## Formation energy, elastic constant C44, c-axis Drude plasma energy and maximum zone-centre phonon frequency without LO shift of crystals that contain tin from calculation

The table below collects the calculated formation energy, elastic constant C44, c-axis Drude plasma energy and maximum zone-centre phonon frequency without LO shift of 8 crystals that contain tin, obtained with PBEsol in the unnamed plane-wave code.

```
crystal   structure  formation energy (eV/atom)  C44 (GPa)  c-axis Drude plasma energy (eV)  max. phonon at Γ, no LO shift (cm⁻¹)
SrSn2Sb2      P-3m1                     -0.3161      11.76                              1.6                                127.87
AgSn3         P-6m2                      0.0204       9.70                              6.4                                128.74
GaAuPdSn       P3m1                     -0.3523      52.87                              6.3                                179.17
AgPd2Sn       P-6m2                     -0.1609      51.86                              4.9                                206.54
Y3Mg2Sn       P-3m1                     -0.3816      25.32                              3.0                                234.78
NiPdSn2       P-3m1                     -0.4241      75.77                              4.7                                245.13
In2Ni3Sn      P-6m2                     -0.2639      58.23                              7.1                                252.66
InNi3Sn2     P6/mmm                     -0.2977      57.10                              6.4                                253.60
```

Across the table, the elastic constant C44 is highest for NiPdSn2 (75.77 GPa) and lowest for AgSn3 (9.70 GPa). Where the elastic constant C44 is higher, the maximum zone-centre phonon frequency without LO shift is usually higher too. For GaAuPdSn, the elastic constant C44 of 52.87 GPa exceeds the 25.32 GPa of Y3Mg2Sn, yet its maximum zone-centre phonon frequency without LO shift is lower, 179.17 cm⁻¹ against 234.78 cm⁻¹, contrary to the trend. On average, the elastic constant C44 is 63.70 GPa for the 3 crystals that contain nickel, against 30.30 GPa for the rest.